## Densities of states near the Fermi level of crystals of three elements

Calculated densities of states near the Fermi level for 8 crystals of three elements (LDA, GPAW). Before these runs the structures were relaxed with a different method, PBE+D3(BJ). Mean atomic mass comes straight from the formula, not from the calculations.

| crystal | mean atomic mass (u) | DOS within 0.2 eV of the Fermi level (states/eV per atom) |
|---|---|---|
| LiGaSe2 (P-6m2) | 59 | 0.476 |
| ZrSnSe4 (P2/m) | 88 | 0.262 |
| HfSnSe4 (P2/m) | 102 | 0.250 |
| VPtTe4 (P2/m) | 126 | 0.658 |
| NbPtTe4 (P2/m) | 133 | 0.651 |
| TaPtTe4 (P2/m) | 148 | 0.614 |
| Hg2AsI (R3m) | 151 | 0.097 |
| Tl2BiSb (P4/mmm) | 185 | 0.472 |

Plotted against the density of states near the Fermi level, the mean atomic mass would show no clear pattern for these entries. VPtTe4 has the highest density of states near the Fermi level, at 0.658 states/eV per atom. Hg2AsI has the lowest, at 0.097 states/eV per atom. Matching density of states near the Fermi level does not mean matching mean atomic mass here. LiGaSe2 (0.476 states/eV per atom) has a mean atomic mass of 59 u, Tl2BiSb (0.472 states/eV per atom) one of 185 u.